Calculated electron affinity and ionisation energy for sheets that contain zirconium

The table lists electron affinity and ionisation energy for 15 sheets that contain zirconium, calculated with r2SCAN in GPAW. All structures used here come from a prior relaxation with PBE.

```
crystal         electron affinity (eV)  ionisation energy (eV)
ZrSnS4                            6.33                     6.9
Zr2TiSe2S4                        5.47                     6.1
Zr2TeSeS2                         5.44                     5.9
ZrPtS4                            5.33                     6.4
ZrHfSe2S2                         5.27                     6.1
ZrS2                              5.27                     6.8
ZrHfS4                            5.22                     6.8
Zr2Se3S                           5.17                     6.1
ZrHf2S6                           5.16                     6.8
ZrSe2                             5.15                     6.0
ZrPtSe4                           5.05                     5.5
Zr2Hf2Te3Se3S2                    5.03                     5.3
ZrHf2TeS5                         5.02                     5.4
ZrHf2TeSe3S2                      5.00                     5.4
ZrHfTe2Se2                        4.87                     4.9
```

Crystals with a larger electron affinity mostly have a higher ionisation energy as well. Zr2TeSeS2 and ZrHf2S6 go against this. The electron affinity is 5.44 eV for Zr2TeSeS2 and 5.16 eV for ZrHf2S6, while the ionisation energy is 5.9 eV for Zr2TeSeS2 and 6.8 eV for ZrHf2S6, so Zr2TeSeS2 has the lower ionisation energy despite its larger electron affinity. The same happens for Zr2TiSe2S4 and ZrHfS4. Although Zr2TiSe2S4 has the larger electron affinity of the two (5.47 eV for Zr2TiSe2S4, 5.22 eV for ZrHfS4), its ionisation energy is lower, with 6.1 eV against 6.8 eV for ZrHfS4.